Logged here are 10 crystals of three elements with their Fermi velocity and volume per atom, computed at the r2SCAN level using the unnamed plane-wave code.

\begin{tabular}{lrr}
\hline
crystal & mean Fermi velocity (×10⁵ m/s) & volume per atom (Å³) \\
\hline
TiAl2Co (P4/mmm) & 3.346 & 13.6 \\
TiTaC (R3m) & 3.796 & 13.5 \\
TaMoC2 (R3m) & 3.862 & 13.3 \\
Sc2CN (P4/mmm) & 5.389 & 12.1 \\
TaMoC2 (P-6m2) & 3.774 & 10.9 \\
TiAl2Rh (P3m1) & 2.166 & 15.3 \\
AlWC2 (P3m1) & 3.201 & 12.6 \\
BaPdAs (P-6m2) & 4.856 & 26.2 \\
TiAl2Mo (I4/mmm) & 4.921 & 15.4 \\
NbCoSi2 (Pmmm) & 3.097 & 13.0 \\
\hline
\end{tabular}

No obvious pattern links the volume per atom of these crystals to their Fermi velocity.